For each of 10 point defects in crystals that contain nitrogen, the density of states near the Fermi level and maximum shift of a host atom were calculated with r2SCAN using the unnamed code and are given in the table below.

```
crystal    crystal structure                                           defect  DOS within 0.4 eV of the Fermi level (states/eV per atom)  max. shift of a host atom (Å)
AlGaPN                   R3m                N-on-P antisite, cell of 52 atoms                                                      0.086                          0.285
ZrHf2TiN4               C2/m                     Zr vacancy, cell of 31 atoms                                                      0.279                          0.155
TiNbCN                   R3m                     Nb vacancy, cell of 27 atoms                                                      0.274                          0.145
Ti3Nb2CN4                 Cm        N vacancy (site 3 of 4), cell of 29 atoms                                                      0.390                          0.117
ZrTi4N5                 C2/m       N vacancy (next to 6 Ti), cell of 29 atoms                                                      0.422                          0.105
Ta2VN3                    P3        V vacancy (6-fold site), cell of 35 atoms                                                      0.212                          0.097
HfWN2                  P-6m2               W-on-Hf antisite, cell of 36 atoms                                                      0.224                          0.056
WMo7N8                  Pmm2        N vacancy (site 4 of 4), cell of 31 atoms                                                      0.393                          0.043
Zr4CN3                  C2/m  C-on-N antisite (site 2 of 2), cell of 32 atoms                                                      0.267                          0.031
Zr2CN                 P4/mmm                N-on-C antisite, cell of 32 atoms                                                      0.252                          0.028
```

The data give no clear link between the density of states near the Fermi level and the maximum shift of a host atom. The extremes of density of states near the Fermi level are 0.422 states/eV per atom for the N vacancy in ZrTi4N5 and 0.086 states/eV per atom for the N-on-P antisite in AlGaPN. For the 4 crystals that contain titanium, the mean density of states near the Fermi level is 0.341 states/eV per atom, compared with 0.239 states/eV per atom for the others.